**Films with (110) faces: band gap and mean nearest-neighbour distance**

For 8 films with (110) faces, the band gap and mean nearest-neighbour distance were calculated at the PBE+D3(BJ) level in VASP. The results are tabulated below.

```
crystal	crystal structure	film	band gap (eV)	mean nearest-neighbour distance (Å)
LiCl(110)	rock salt	14.3 Å	5.159	2.436
ZnS(110)	zinc blende	7.6 Å	2.482	2.283
ZnTe(110)	zinc blende	10.9 Å	1.713	2.610
GaAs(110)	zinc blende	8.0 Å	0.984	2.451
AlN(110)	rock salt	5.7 Å	0.761	1.910
AlSb(110)	zinc blende	19.5 Å	0.607	2.661
Mg2AgAu(110)	–	9 Å, Ag at the surface	0.000	2.817
MgAu(110)	–	9 Å, Au at the surface	0.000	2.786
```

In most cases, the crystals with the larger mean nearest-neighbour distance showed the smaller band gap. Against the tendency, LiCl(110) shows a larger mean nearest-neighbour distance than AlN(110) (2.436 Å vs. 1.910 Å), while its band gap is larger (5.159 eV vs. 0.761 eV).

Similar mean nearest-neighbour distance did not mean similar band gap here: LiCl(110) and GaAs(110) had 2.436 Å and 2.451 Å, but 5.159 eV and 0.984 eV. The largest mean nearest-neighbour distance in the table belonged to Mg2AgAu(110), at 2.817 Å, and the smallest to AlN(110), at 1.910 Å.